I ran PET-OMat-S calculations in UPET for 11 crystals that contain potassium and collected their shear modulus, mean nearest-neighbour distance and Debye temperature in the table below.

| crystal | structure | shear modulus (GPa) | mean nearest-neighbour distance (Å) | elastic Debye temperature (K) |
|---|---|---|---|---|
| K2ZrWO6 | P4/mmm | 95 | 2.1525 | 576.0 |
| KBaTi2O6 | Fm-3m | 92 | 2.1674 | 619.8 |
| KVH3 | cubic perovskite | 34 | 2.1240 | 521.2 |
| K2InCoF6 | Fm-3m | 22 | 2.2809 | 321.4 |
| KCdF3 | cubic perovskite | 21 | 2.4195 | 297.4 |
| Rb2KAlF6 | Fm-3m | 19 | 2.1743 | 303.3 |
| K2CoAgF6 | Fm-3m | 14 | 2.1558 | 258.5 |
| KH | rock salt | 10 | 2.8510 | 309.9 |
| Cs3K9Zn2Se8 | Cm | 8 | 3.0035 | 162.4 |
| KMnP2S7 | C2 | 7 | 2.2075 | 200.6 |
| CsK3Ag2Bi2 | Pm | 6 | 3.2819 | 107.2 |

The mean nearest-neighbour distance ranges from 2.1240 Å for KVH3 to 3.2819 Å for CsK3Ag2Bi2. Sorting by shear modulus roughly reverses the order by mean nearest-neighbour distance, since higher shear moduli tend to come with smaller mean nearest-neighbour distances. One pair that does not fit is K2InCoF6 (shear modulus 22 GPa, mean nearest-neighbour distance 2.2809 Å) and K2CoAgF6 (shear modulus 14 GPa, mean nearest-neighbour distance 2.1558 Å). The shear modulus of K2InCoF6 is higher, and still its mean nearest-neighbour distance is larger.